We calculated the lattice parameter a and density of states near the Fermi level of 7 crystals with the half-Heusler structure at the WC level with Quantum ESPRESSO. The values are listed in the table below. The mean atomic mass is fixed by the chemical formula and is therefore not a result of the calculations.

```
crystal   a (Å)  DOS within 0.2 eV of the Fermi level (states/eV per atom)  mean atomic mass (u)
CoMoSi   5.5054                                                       1.37                  61.0
VRuSi    5.6669                                                       1.58                  60.0
HfCoSi   5.7408                                                       1.72                  88.5
VPtSi    5.7681                                                       0.82                  91.4
MnNiSb   5.8286                                                       0.24                  78.5
MnCuSb   5.9880                                                       0.48                  80.1
MnPdSb   6.1374                                                       0.29                  94.4
```

The density of states near the Fermi level ranges from 0.24 states/eV per atom for MnNiSb to 1.72 states/eV per atom for HfCoSi. On the whole, the lattice parameter a tends to be smaller where the density of states near the Fermi level is higher. HfCoSi and CoMoSi provide a counterexample. The density of states near the Fermi level of HfCoSi is higher (1.72 states/eV per atom against 1.37 states/eV per atom), but the lattice parameter a of HfCoSi is larger (5.7408 Å against 5.5054 Å). The mean density of states near the Fermi level is 1.37 states/eV per atom for the 4 crystals that contain silicon and 0.34 states/eV per atom for those that do not.